Table of work function and density of states near the Fermi level for films that contain tungsten

This entry collects 10 films that contain tungsten. For each one I list the work function and density of states near the Fermi level, calculated in VASP 6.6.1 at the PBEsol level. Before these runs, the structures were relaxed with PBE.

```
crystal,crystal structure,film,work function (eV),DOS within 0.2 eV of the Fermi level (states/eV per atom)
WSi2(101),I4/mmm,9.0 Å,5.1,0.5
WMo3Si8(010),Immm,3.9 Å,4.5,1.2
W2Si2GeC(110),–,"9 Å, C at the surface",4.4,0.6
TaW(010),Cmmm,18.5 Å,4.9,0.8
W5Mo2(100),Fmmm,7.9 Å,4.3,1.0
WO2(001),P4_2/mnm,5.4 Å,4.0,0.2
WMo3(0001),R-3m,5.5 Å,4.1,1.1
TiW5(010),Cmmm,6.7 Å,5.0,0.9
CoWP(010),Pnma,3.8 Å,4.6,1.1
Ta2W2Mo(110),I4mm,9.1 Å,4.8,0.8
```

I checked whether the work function tracks the density of states near the Fermi level, and in this set it does not in any clear way. The work function of WSi2(101), 5.1 eV, is the largest work function here, while that of WO2(001), 4.0 eV, is the smallest work function.